**Films that contain tantalum: computed mean nearest-neighbour distance and surface energy**

The table below lists mean nearest-neighbour distance and surface energy for 11 films that contain tantalum, all calculated with MACE-MPA-0 in MACE.

```
crystal,crystal structure,film,mean nearest-neighbour distance (Å),surface energy (J/m²)
TaW(010),Imma,4.6 Å,2.6840,2.82
TaW2Mo3(010),Cmm2,6.7 Å,2.7170,2.94
Ta2NbSi3Ge3(001),C2,20.1 Å,2.6380,1.58
TaNbN(100),P4/nmm,4.7 Å,2.0586,2.12
Na2TaNbO6(11-20),R-3,11.1 Å,1.9836,0.87
LuTaO4(001),P2/c,10.5 Å,1.9541,1.29
TaCr3CN3(11-20),P3m1,6.9 Å,1.9482,1.72
TaNbN2(100),Imm2,7.4 Å,2.1341,2.57
TaNb(010),Cmmm,9.3 Å,2.8001,2.18
TaZn2N3(100),Cmc2_1,14.6 Å,1.9587,0.90
Ta2Ni3(110),P4/nmm,4.4 Å,2.4644,1.89
```

Sorting by surface energy mostly sorts by mean nearest-neighbour distance as well: crystals with a higher surface energy generally show a larger mean nearest-neighbour distance. TaNbN(100) and Ta2NbSi3Ge3(001) are a case where it does not hold. TaNbN(100) has 2.12 J/m² for surface energy and Ta2NbSi3Ge3(001) has 1.58 J/m², yet the mean nearest-neighbour distance of TaNbN(100) is smaller, at 2.0586 Å against 2.6380 Å. Of all the crystals listed, TaW2Mo3(010) has the highest surface energy (2.94 J/m²) and Na2TaNbO6(11-20) the lowest (0.87 J/m²).